For this table we took 6 crystals that contain silver and ran CHGNet 0.3.0 calculations in the chgnet package to get their elastic constant C13 and shear modulus. We did not compute the mean atomic mass. We just read it off the chemical formula.

| crystal | structure | C13 (GPa) | mean atomic mass (u) | shear modulus (GPa) |
|---|---|---|---|---|
| CdAg | WC type | 53.57 | 110.14 | 7.07 |
| Hf2AgSbO6 | R3 | 62.25 | 68.26 | 29.32 |
| InAg2SbO5 | P4mm | 53.15 | 59.15 | 18.47 |
| AgSn2SbO6 | R3 | 52.73 | 56.30 | 24.87 |
| NaTiAgWO6 | R3 | 62.09 | 45.86 | 35.56 |
| TiAg2MoO6 | P4/mmm | 98.75 | 45.56 | 61.83 |

Of all the crystals, TiAg2MoO6 had the highest shear modulus, 61.83 GPa, and CdAg had the lowest shear modulus, 7.07 GPa. There was a rough trend the other way round: a higher mean atomic mass tended to come with a lower shear modulus. An exception we marked was Hf2AgSbO6. Its mean atomic mass of 68.26 u was higher than the 59.15 u of InAg2SbO5, but its shear modulus of 29.32 GPa came out higher than the 18.47 GPa of InAg2SbO5. NaTiAgWO6 and TiAg2MoO6 had nearly the same mean atomic mass, 45.86 u and 45.56 u, but clearly different shear moduli, 35.56 GPa and 61.83 GPa.